In this exercise we look at 18 crystals that contain oxygen. Their mean nearest-neighbour distance and band gap were calculated with MS2, using VASP 6.6.1, and are listed in the table.

```
crystal           structure  mean nearest-neighbour distance (Å)  band gap (eV)
Sc2AlInO6                R3                                1.984            4.2
NaLiNb2O6                R3                                1.970            3.3
LaYMgO4                I4mm                                2.068            3.0
ZrTi3O8               P-42m                                1.924            2.8
SnO2                 C222_1                                1.930            2.5
Na2TaNbO6               R-3                                2.061            2.5
NaLaTi2O6             I-42m                                2.062            2.5
K3NaW2O6                P-3                                2.096            2.2
PbSb2O6               P-31m                                2.063            2.1
WSnO5                    Cc                                1.874            1.6
LaNbO4                P-4m2                                2.167            1.6
TaInSn2O6            P4/mmm                                2.142            1.6
TaNbAg2O6               R-3                                2.073            1.5
TaAlSn2O6            P4/mmm                                2.056            1.1
WO3                  P4/nmm                                1.833            0.7
SrGeO3     cubic perovskite                                2.074            0.3
CrReO4                P-43m                                1.818            0.0
TiWO4                 I-4m2                                1.956            0.0
```

For the mean nearest-neighbour distance, the extremes are LaNbO4 at 2.167 Å and CrReO4 at 1.818 Å. Sorting by band gap does not bring the mean nearest-neighbour distance into any recognisable order for this set.